Density and mean nearest-neighbour distance for a set of crystals of space group Amm2

This table gives calculated density and mean nearest-neighbour distance for 12 crystals of space group Amm2. The method is PET-OMat-S, and the calculations were done in UPET. The mean atomic mass comes from the formula alone, not from the calculations.

```
crystal     density (g/cm³)  mean atomic mass (u)  mean nearest-neighbour distance (Å)
BaSrPb2                 6.6                   160                                 3.38
TaNb2W3                14.8                   153                                 2.77
Ag5RhMo2               10.2                   104                                 2.70
In3Cu3Ag4               8.9                    97                                 2.81
Zr3RuW2Si3              9.2                    92                                 2.60
In4As3N                 5.6                    87                                 2.44
Cu2ZnSnSe4              5.4                    78                                 2.45
RbZr2FeO6               4.8                    42                                 2.09
BaSrTi2O6               5.4                    42                                 2.06
Mn3FeCo4B4              7.8                    42                                 2.12
KZr2FeO6                4.3                    37                                 2.08
NaZr2FeO6               4.1                    36                                 2.02
```

The density is highest for TaNb2W3, at 14.8 g/cm³, and lowest for NaZr2FeO6, at 4.1 g/cm³. As a rule here, the mean atomic mass is higher in crystals whose density is higher. Zr3RuW2Si3 and BaSrPb2 go against this. Although Zr3RuW2Si3 has the higher density of the two (9.2 g/cm³ and 6.6 g/cm³), its mean atomic mass of 92 u is lower than the 160 u of BaSrPb2. The lower density of BaSrPb2 comes from the space its atoms occupy. They need 40.4 Å³ each, compared with 16.6 Å³ for Zr3RuW2Si3, and this outweighs their greater mass. Likewise, Mn3FeCo4B4 has a higher density than In4As3N (7.8 g/cm³ against 5.6 g/cm³), while its mean atomic mass is lower (42 u against 87 u). The volume per atom explains the difference. For In4As3N it is 25.8 Å³, for Mn3FeCo4B4 it is 8.8 Å³. That is enough to make In4As3N the less dense crystal, even with its heavier atoms. Consider NaZr2FeO6 4.1 g/cm³, KZr2FeO6 4.3 g/cm³, RbZr2FeO6 4.8 g/cm³. Each step down the group brings a rise in the density. Taken as a group, the 4 crystals that contain oxygen have a mean density of 4.7 g/cm³. The remaining crystals have a mean of 8.6 g/cm³.